## A look at volume per atom, density and formation energy in crystals of space group P-3m1

What follows are the calculated volume per atom, density and formation energy of 12 crystals of space group P-3m1. The method was SevenNet-l3i5, and the program was SevenNet 0.13.0.

| crystal | volume per atom (Å³) | density (g/cm³) | formation energy (eV/atom) |
|---|---|---|---|
| EuMg2Bi2 | 31.943 | 6.4 | -0.56 |
| Cd3Te2Se | 27.055 | 6.9 | -0.34 |
| AuPdSn2 | 22.191 | 10.1 | -0.36 |
| Sr4Nb2O9 | 15.985 | 4.7 | -2.80 |
| Mg3ZrSn2O9 | 13.876 | 4.4 | -1.90 |
| ZnCu2SnO4 | 13.688 | 5.7 | -0.85 |
| Sr3HfTi2O9 | 12.893 | 5.8 | -3.21 |
| SrMg2F6 | 12.496 | 3.7 | -3.54 |
| TaNbC2 | 11.980 | 10.3 | -0.22 |
| Hf5TiN6 | 11.381 | 12.5 | -1.78 |
| LiNbO2 | 10.899 | 5.0 | -1.88 |
| TaW2N3 | 10.167 | 16.1 | -0.26 |

As a rule, the formation energy is higher where the density is higher. Compare Hf5TiN6 with Cd3Te2Se. The density is 12.5 g/cm³ for Hf5TiN6 and 6.9 g/cm³ for Cd3Te2Se. The formation energy is -1.78 eV/atom for Hf5TiN6 and -0.34 eV/atom for Cd3Te2Se. So Hf5TiN6 has the higher density but the lower formation energy.

At the top of the density scale sits TaW2N3, with 16.1 g/cm³. At the bottom sits SrMg2F6, with 3.7 g/cm³. The 5 crystals that contain oxygen have a mean density of 5.1 g/cm³. The others average 9.4 g/cm³.